Calculations with SevenNet-l3i5, run in SevenNet 0.13.0, provide the density, longitudinal speed of sound and elastic constant C44 of the 16 crystals of three elements listed below. Unlike the other columns, the mean atomic mass is determined by the formula alone and was not calculated.

```
crystal,density (g/cm³),longitudinal speed of sound (km/s),C44 (GPa),mean atomic mass (u)
KPbCl3 (cubic perovskite),3.168,3.2,4,71
MgGeN2 (P3m1),4.215,7.3,54,31
MgSnAs2 (P3m1),4.271,3.9,12,73
HfZnF6 (Fm-3m),4.457,5.3,17,45
ZnCd2Se3 (I-4m2),5.261,3.6,22,88
Cs2AuF4 (I4/mmm),5.718,2.6,6,77
Al7Co4Ag3 (P3m1),6.000,5.3,32,53
In3AsN2 (P3m1),6.288,4.4,21,75
CdGeN2 (R3m),6.326,5.4,44,53
In2CO (P-6m2),6.790,5.0,56,64
YNiSb (half-Heusler),6.951,4.6,26,90
RbBiO2 (R-3m),7.032,3.9,23,82
Hg3SeS2 (P3m1),7.278,3.0,11,124
Co2NiRh (P3m1),9.735,5.8,66,70
FeRu2Sn (Heusler),10.597,5.2,79,94
Ta2Al3Ir (P6_3/mmc),11.285,4.8,54,106
```

Of all the entries, FeRu2Sn shows the highest elastic constant C44 (79 GPa) and KPbCl3 the lowest (4 GPa). As a rule, those crystals whose longitudinal speed of sound is higher also have an elastic constant C44 that is higher. Not every pair follows the trend. HfZnF6, whose longitudinal speed of sound is higher than that of YNiSb (5.3 km/s versus 4.6 km/s), has an elastic constant C44 of 17 GPa, which is lower than the 26 GPa found for YNiSb. A further counterexample is provided by MgGeN2 and FeRu2Sn. Although the longitudinal speed of sound of MgGeN2 is higher (7.3 km/s against 5.2 km/s), its elastic constant C44 is lower, at 54 GPa as opposed to 79 GPa for FeRu2Sn. A similar longitudinal speed of sound does not imply a similar elastic constant C44: HfZnF6 and FeRu2Sn have longitudinal speeds of sound of 5.3 km/s and 5.2 km/s but elastic constants C44 of 17 GPa and 79 GPa.